## Lattice thermal conductivity at 300 K and mean nearest-neighbour distance of crystals that contain aluminium

For each of 13 crystals that contain aluminium, the lattice thermal conductivity at 300 K and mean nearest-neighbour distance were calculated using PET-MAD-S 1.6 as implemented in UPET 0.3.1, and the results are collected in the following table.

```
crystal	lattice thermal conductivity at 300 K (W/(m K))	mean nearest-neighbour distance (Å)
AlAs (P4_2/mnm)	33.43	2.4426
AlGa3As2P2 (R3m)	32.84	2.3911
Al2Ga2InP5 (Imm2)	29.82	2.3879
Al3GaInP5 (R3m)	34.98	2.3809
Al2GaP3 (P3m1)	50.08	2.3650
AlSiP (R3m)	87.80	2.3377
Al2BP3 (I-4m2)	59.93	2.2096
AlBAs2 (R3m)	85.49	2.1849
Sc2AlN3 (P-3m1)	22.82	2.1541
Sc3AlN4 (P-6m2)	26.10	2.0951
AlGaAg2O4 (P-3m1)	26.00	1.9937
NaAlO2 (P4_12_12)	5.06	1.8892
AlN (P4_2/mnm)	205.06	1.8621
```

No clear relation between the lattice thermal conductivity at 300 K and the mean nearest-neighbour distance is apparent in this table. The lattice thermal conductivity at 300 K ranges from 5.06 W/(m K) for NaAlO2 to 205.06 W/(m K) for AlN.